# Results for crystals of space group Cm: minimum direct gap and effective hole mass

The table covers 13 crystals of space group Cm. Its columns give the minimum direct gap and effective hole mass. Every value comes from a calculation with r2SCAN in the unnamed plane-wave code. Relaxation of the structures was done first, with PBEsol.

| crystal | minimum direct gap (eV) | hole mass (mₑ) |
|---|---|---|
| Al5In3Sb8 | 1.2 | 0.16 |
| Mg5ZnO6 | 3.6 | 2.55 |
| VGaC2 | 0.8 | 2.99 |
| GaInO3 | 1.9 | 1.75 |
| Zn2SeS | 2.3 | 0.34 |
| Si7Ge5 | 0.7 | 0.19 |
| Al5In3P8 | 1.9 | 0.33 |
| Al2In4As3P3 | 1.3 | 0.19 |
| Si5SnC6 | 1.5 | 0.52 |
| AlGa2InO6 | 3.0 | 2.76 |
| LuScTa2O8 | 4.3 | 2.73 |
| LaScTa2O8 | 4.3 | 4.20 |
| Ge4Sn2Te3Se3 | 0.4 | 0.07 |

- For LaScTa2O8, the effective hole mass is 4.20 mₑ. No other crystal here reaches that. At the other end stands Ge4Sn2Te3Se3, with 0.07 mₑ.
- Crystals with a larger effective hole mass mostly have a larger minimum direct gap as well.
- VGaC2 is an exception. Its effective hole mass is larger than that of Zn2SeS, 2.99 mₑ against 0.34 mₑ. Yet its minimum direct gap is smaller, 0.8 eV against 2.3 eV.
- Of the crystals listed, 5 contain oxygen. Their effective hole mass averages 2.80 mₑ, against 0.60 mₑ for the others.